I have now computed minimum optical phonon frequency, band gap and volume per atom for 8 crystals that contain oxygen with PBEsol+U, running VASP, and the results are collected in the following table.

| crystal | structure | min. optical phonon at Γ (cm⁻¹) | band gap (eV) | volume per atom (Å³) |
|---|---|---|---|---|
| MoPbO3 | cubic perovskite | 33.41 | 0.000 | 12.58 |
| ZnCdO2 | P4/mmm | −169.73 | 0.000 | 11.27 |
| Ba2TiPbO6 | Fm-3m | −44.01 | 1.433 | 14.32 |
| ZnO | wurtzite | 97.45 | 1.465 | 11.17 |
| HgSO4 | F-43m | −146.64 | 1.738 | 24.82 |
| PbTiO3 | P4mm | 51.22 | 1.910 | 12.41 |
| TiO2 | I4_1/amd | 174.17 | 2.416 | 11.63 |
| TiSnO4 | I-4m2 | 156.13 | 2.862 | 12.87 |

Broadly, a crystal with a higher minimum optical phonon frequency also has a larger band gap in these results. The trend fails for MoPbO3 and HgSO4. MoPbO3 leads in minimum optical phonon frequency, 33.41 cm⁻¹ to −146.64 cm⁻¹, and yet its band gap of 0.000 eV is smaller than the 1.738 eV of HgSO4. I split the table: the mean minimum optical phonon frequency is 84.38 cm⁻¹ for the 4 crystals that contain titanium and −46.38 cm⁻¹ for the remaining ones. The minimum optical phonon frequency ranges from −169.73 cm⁻¹ for ZnCdO2 to 174.17 cm⁻¹ for TiO2. Where a frequency in the phonon table is negative, it is really an imaginary frequency, and I read it as a sign that the structure is not stable in this form.